# Band gap and density of crystals that contain selenium

The table lists the band gap and density of 12 crystals that contain selenium. All values were calculated with r2SCAN+rVV10+SOC in the unnamed code.

| crystal | structure | band gap (eV) | density (g/cm³) |
|---|---|---|---|
| Pt3Te4Se2 | R3 | 0.00 | 9.778 |
| HgSe | zinc blende | 0.00 | 8.089 |
| PtSe2 | CdI2 type | 0.00 | 9.190 |
| HgPbSe2 | P-4m2 | 0.22 | 6.982 |
| Hg3PbSe4 | P-43m | 0.42 | 7.507 |
| Sn3TeSe5 | R3 | 0.47 | 5.899 |
| WSeS | P-6m2 | 0.75 | 8.437 |
| Cd3Te2Se | I-4m2 | 0.77 | 5.731 |
| InSe | P6_3/mmc | 0.84 | 5.444 |
| MoSe2 | R3m | 0.98 | 6.807 |
| Ga3InSe4 | P3m1 | 1.11 | 5.178 |
| Zn3Te2Se | I-4m2 | 1.35 | 5.610 |

- A higher density tended to go with a smaller band gap in this table.
- WSeS and HgPbSe2 did not fit this. The density of WSeS was higher (8.437 g/cm³ against 6.982 g/cm³), but its band gap, 0.75 eV, was larger than the 0.22 eV of HgPbSe2.
- The density was highest for Pt3Te4Se2 and lowest for Ga3InSe4, with values of 9.778 g/cm³ and 5.178 g/cm³.